## Table of ionisation energy, minimum direct gap and electron affinity for films that contain fluorine

Using VASP with PBE, we calculated the ionisation energy, minimum direct gap and electron affinity of 6 films that contain fluorine. Here are the numbers. For the structures, we relied on a prior relaxation with LDA.

```
crystal,crystal structure,film,ionisation energy (eV),minimum direct gap (eV),electron affinity (eV)
RbGaF4(100),I-4m2,14.8 Å,8.49,5.0,3.63
RbGaClF3(100),–,"7 Å, Cl at the surface",8.01,5.4,2.79
LiF(001),rock salt,13.7 Å,7.65,7.0,0.76
RbGaHF3(100),–,"7 Å, H at the surface",7.25,6.3,1.21
RbGaBrF3(100),–,"7 Å, Br at the surface",6.99,4.3,2.72
NaF(001),rock salt,4.5 Å,6.76,5.7,1.10
```

- The largest minimum direct gap in the table belongs to LiF(001) (7.0 eV), and the smallest to RbGaBrF3(100) (4.3 eV).
- As a rule of thumb for this table, the larger the electron affinity, the smaller the minimum direct gap, although the trend is not strict.
- For RbGaF4(100) against RbGaBrF3(100) it works the other way: the larger electron affinity belongs to RbGaF4(100) (3.63 eV against 2.72 eV), but the minimum direct gap of RbGaF4(100) is larger (5.0 eV against 4.3 eV).